Here we look at 12 films that contain lanthanum. For each one, the table gives the work function, surface energy and density of states near the Fermi level, calculated with PBEsol using VASP.

| crystal | crystal structure | film | work function (eV) | surface energy (J/m²) | DOS within 0.2 eV of the Fermi level (states/eV per atom) |
|---|---|---|---|---|---|
| La2CCl(11-20) | R-3m | 5.7 Å | 2.50 | 1.1 | 0.901 |
| LaO(110) | rock salt | 9.0 Å | 2.55 | 1.5 | 0.670 |
| La3Sc(100) | Imm2 | 9.0 Å | 2.89 | 0.9 | 1.756 |
| La2Co3(110) | Cmce | 8.5 Å | 3.06 | 1.4 | 1.021 |
| LaTiSi2(110) | Pmn2_1 | 10.1 Å | 3.33 | 1.2 | 0.775 |
| LaZnPd2(10-10) | P6_3/mmc | 7.6 Å | 3.35 | 1.6 | 0.571 |
| LaNiBP(100) | P4/nmm | 12.1 Å | 3.42 | 1.2 | 0.382 |
| LaCu2(11-20) | P6/mmm | 10.7 Å | 3.46 | 1.3 | 0.833 |
| LaPtGe(110) | I4_1md | 6.0 Å | 3.57 | 1.1 | 0.695 |
| LaMnSi2(001) | Cmcm | 6.0 Å | 3.62 | 1.6 | 0.590 |
| LaTiAl4(11-20) | P6/mmm | 8.9 Å | 4.03 | 1.2 | 0.655 |
| LaSb2(110) | Cmce | 4.4 Å | 4.22 | 0.6 | 0.253 |

Knowing the density of states near the Fermi level of a crystal here does not tell you much about its surface energy.